Comparing films that contain silver by work function and surface energy

For 7 films that contain silver, we calculated the work function and surface energy with PBEsol, using VASP, and gathered the results in the table.

<table>
<tr><th>crystal</th><th>crystal structure</th><th>film</th><th>work function (eV)</th><th>surface energy (J/m²)</th></tr>
<tr><td>AgAu2Pt3(010)</td><td>Amm2</td><td>8.3 Å</td><td>5.06</td><td>1.727</td></tr>
<tr><td>ZrAg(100)</td><td>P4/nmm</td><td>3.4 Å</td><td>3.58</td><td>1.751</td></tr>
<tr><td>NaLaZn2Ag2(010)</td><td>Cm</td><td>4.7 Å</td><td>3.50</td><td>0.897</td></tr>
<tr><td>Al2CoAg(110)</td><td>P4/mmm</td><td>4.0 Å</td><td>4.58</td><td>1.684</td></tr>
<tr><td>CdAg3(0001)</td><td>P6_3/mmc</td><td>9.6 Å</td><td>4.67</td><td>0.904</td></tr>
<tr><td>LiCdAg2(110)</td><td>Heusler</td><td>9.1 Å</td><td>4.05</td><td>0.864</td></tr>
<tr><td>Ti3Ag(111)</td><td>Cu3Au type</td><td>4.7 Å</td><td>4.22</td><td>1.876</td></tr>
</table>

Sorting the crystals by surface energy does not bring any clear order to their work functions. With 1.727 J/m² and 1.751 J/m², AgAu2Pt3(010) and ZrAg(100) are almost twins in surface energy. Their work function is another matter: 5.06 eV for AgAu2Pt3(010), 3.58 eV for ZrAg(100).